Calculated change in volume per atom, substitution energy and maximum atomic spin moment across zirconium-doped crystals that contain oxygen

In what follows, 6 zirconium-doped crystals that contain oxygen are compared by their change in volume per atom, substitution energy and maximum atomic spin moment, all calculated with PBE in VASP.

```
crystal    crystal structure                      defect  change in volume (%)  substitution energy (eV)  max. spin moment of an atom (μB)
ScNbO4                Pmc2_1  Zr-doped, cell of 24 atoms                  2.11                       0.2                              0.15
LuTaO4                  P2/c  Zr-doped, cell of 24 atoms                  1.65                       1.4                              0.12
Li2TaNbO6                 R3  Zr-doped, cell of 40 atoms                  1.35                       0.9                              0.10
KNbO3                    R3m  Zr-doped, cell of 35 atoms                  0.98                       0.4                              0.07
LaYAl2O6                 R32  Zr-doped, cell of 40 atoms                 −0.22                       3.4                              0.63
Y2TaNbO8                  C2  Zr-doped, cell of 24 atoms                 −2.74                       2.2                              0.31
```

Where the change in volume per atom is larger, the substitution energy is usually lower. For Zr-doped LuTaO4, the change in volume per atom of 1.65 % exceeds the 0.98 % of Zr-doped KNbO3, yet its substitution energy is higher, 1.4 eV against 0.4 eV, contrary to the trend. The change in volume per atom ranges from −2.74 % for Zr-doped Y2TaNbO8 to 2.11 % for Zr-doped ScNbO4.